Results for point defects in crystals that contain molybdenum, distance to the site's neighbours, change in volume per atom and density of states near the Fermi level

This log entry collects the distance to the site's neighbours, change in volume per atom and density of states near the Fermi level of 11 point defects in crystals that contain molybdenum, calculated at the PBEsol level in VASP.

| crystal | crystal structure | defect | mean distance to neighbours (Å) | change in volume (%) | DOS within 0.4 eV of the Fermi level (states/eV per atom) |
|---|---|---|---|---|---|
| WMoSi4 | P2_1/m | Ge-doped, cell of 24 atoms | 2.64 | 0.7 | 0.1 |
| Mo2Si3Ge | Amm2 | 8.33% In | 2.72 | 2.7 | 0.2 |
| Zn7Mo | Fm-3m | Li-doped, cell of 32 atoms | 2.70 | -0.4 | 0.2 |
| ReMoTe2S2 | Imm2 | 25% As | 2.62 | -1.7 | 0.3 |
| TiAl6Mo | C2/m | Sn-doped, cell of 24 atoms | 2.86 | 2.0 | 0.3 |
| MoAs2 | C2/m | 8.33% Ta | 2.80 | 0.6 | 0.4 |
| W2MoN3 | P-62c | Sn-doped, cell of 36 atoms | 2.39 | 2.7 | 0.5 |
| MoSiC2 | P3m1 | 4.17% P | 2.20 | 1.8 | 0.5 |
| TiRuMo2N2 | Imm2 | 25% W | 2.10 | 0.2 | 0.5 |
| CrMoN2 | P6_3/mmc | 25% Ti | 2.12 | -0.7 | 0.6 |
| Mo2C | Pbcn | 25% Si | 2.35 | 8.7 | 0.6 |

Looking down the distance to the site's neighbours column, the values run from 2.10 Å for TiRuMo2N2 with 25% W to 2.86 Å for Sn-doped TiAl6Mo. Sorting by density of states near the Fermi level roughly reverses the order by distance to the site's neighbours, with a higher density of states near the Fermi level usually meaning a smaller distance to the site's neighbours.

An exception is Sn-doped TiAl6Mo against Ge-doped WMoSi4. Its density of states near the Fermi level is higher (0.3 states/eV per atom against 0.1 states/eV per atom), yet its distance to the site's neighbours is larger (2.86 Å against 2.64 Å). The 3 crystals that contain nitrogen have a mean distance to the site's neighbours of 2.20 Å, against 2.61 Å for the rest.